Results for arsenic-doped crystals: maximum gap near the Fermi level and maximum atomic spin moment

For each of 8 arsenic-doped crystals, the table gives the maximum gap near the Fermi level and maximum atomic spin moment as calculated with r2SCAN in VASP.

| crystal | crystal structure | defect | max. gap near the Fermi level (eV) | max. spin moment of an atom (μB) |
|---|---|---|---|---|
| GaInO3 | P6_3/mmc | As-doped, cell of 30 atoms | 0.51 | 0.32 |
| SrTiO3 | I4/mcm | As-doped, cell of 40 atoms | 0.69 | 0.37 |
| Zn2CdS3 | I-4m2 | As-doped, cell of 30 atoms | 1.25 | 0.29 |
| ZnS | zinc blende | As-doped, cell of 54 atoms | 1.71 | 0.32 |
| SiCO4 | I4_1md | As-doped, cell of 24 atoms | 1.86 | 0.29 |
| SrSe | rock salt | As-doped, cell of 32 atoms | 2.12 | 0.30 |
| MgS | P6_3mc | As-doped, cell of 48 atoms | 2.56 | 0.34 |
| CaO | rock salt | As-doped, cell of 32 atoms | 2.70 | 0.34 |

There is no clear trend linking the maximum gap near the Fermi level to the maximum atomic spin moment in these results.